The following 13 crystals with the bcc structure were calculated with revPBE in VASP 6.6.1. The table gives their density and lattice parameter a.

```
crystal  density (g/cm³)  a (Å)
Pb                 10.55   4.03
C                   2.96   2.38
Ge                  6.11   3.40
Sb                  7.26   3.82
Gd                  7.60   4.10
Co                  9.11   2.78
Hf                 13.06   3.57
Sn                  6.99   3.84
Hg                 12.10   3.80
Zn                  6.81   3.17
Ag                  9.66   3.34
Ir                 20.97   3.12
Cs                  1.72   6.35
```

No consistent trend links the density to the lattice parameter a across these crystals. The density ranges from 1.72 g/cm³ for Cs to 20.97 g/cm³ for Ir.